Below are 8 films with (110) faces. For each one, Quantum ESPRESSO 7.5 calculations at the PBE level give the mean nearest-neighbour distance, work function and surface energy shown.

| crystal | crystal structure | film | mean nearest-neighbour distance (Å) | work function (eV) | surface energy (J/m²) |
|---|---|---|---|---|---|
| Ag(110) | fcc | 8.8 Å | 2.870 | 4.2 | 0.87 |
| LuSe(110) | rock salt | 4.0 Å | 2.688 | 3.2 | 0.83 |
| NbW6(110) | C2/m | 13.2 Å | 2.678 | 4.6 | 3.42 |
| TiTaRu2(110) | P4/mmm | 6.6 Å | 2.655 | 4.6 | 2.33 |
| MnNi2Sn(110) | Heusler | 4.3 Å | 2.516 | 4.3 | 1.22 |
| ZnNi(110) | P4/mmm | 5.8 Å | 2.473 | 4.5 | 1.57 |
| Ba2CaOsO6(110) | Fm-3m | 9.0 Å | 2.141 | 3.6 | 0.88 |
| CaB6(110) | Pm-3m | 11.7 Å | 1.855 | 5.1 | 2.95 |

Of all entries, CaB6(110) shows the largest work function (5.1 eV) and LuSe(110) the smallest (3.2 eV). Sort the table by surface energy, and the work function mostly increases along with it. Compare NbW6(110) and CaB6(110): the surface energy is 3.42 J/m² for NbW6(110) and 2.95 J/m² for CaB6(110), while the work function is 4.6 eV and 5.1 eV. So NbW6(110) has the higher surface energy but a smaller work function.